Volume per atom, elastic constant C33 and shear modulus for a set of crystals that contain aluminium

The table lists the volume per atom, elastic constant C33 and shear modulus of 12 crystals that contain aluminium, calculated with LDA in GPAW.

| crystal | structure | volume per atom (Å³) | C33 (GPa) | shear modulus (GPa) |
|---|---|---|---|---|
| Al2InSb3 | P3m1 | 29.875 | 97.64 | 27.5 |
| Al3GaSb4 | P-4m2 | 28.172 | 85.73 | 31.2 |
| AlGa2Sb3 | P3m1 | 27.856 | 113.04 | 32.5 |
| AlInCdSe4 | I-4 | 25.352 | 55.73 | 20.5 |
| Al3SbP2 | P3m1 | 22.608 | 149.37 | 39.8 |
| Al2AsP | P-4m2 | 21.196 | 121.80 | 44.2 |
| SrAlGeH | P3m1 | 18.211 | 63.40 | 44.6 |
| AlBAs2 | R3m | 17.720 | 239.96 | 62.4 |
| Al2CoIr | P4/mmm | 12.086 | 369.97 | 127.5 |
| ScAlBi2O6 | R3 | 11.864 | 181.11 | 64.8 |
| LaScAlBiO6 | R3 | 11.704 | 228.11 | 84.9 |
| ScAlN2 | P4/mmm | 9.652 | 438.74 | 189.4 |

In most cases, a crystal whose volume per atom is larger has a lower shear modulus. An exception: Al3GaSb4, with a larger volume per atom than AlInCdSe4 (28.172 Å³ against 25.352 Å³), has a shear modulus of 31.2 GPa, which is higher than the 20.5 GPa of AlInCdSe4. The shear modulus ranges from 20.5 GPa for AlInCdSe4 to 189.4 GPa for ScAlN2. Averaged over the 3 crystals that contain scandium, the shear modulus is 113.0 GPa. Averaged over the others, it is 47.8 GPa.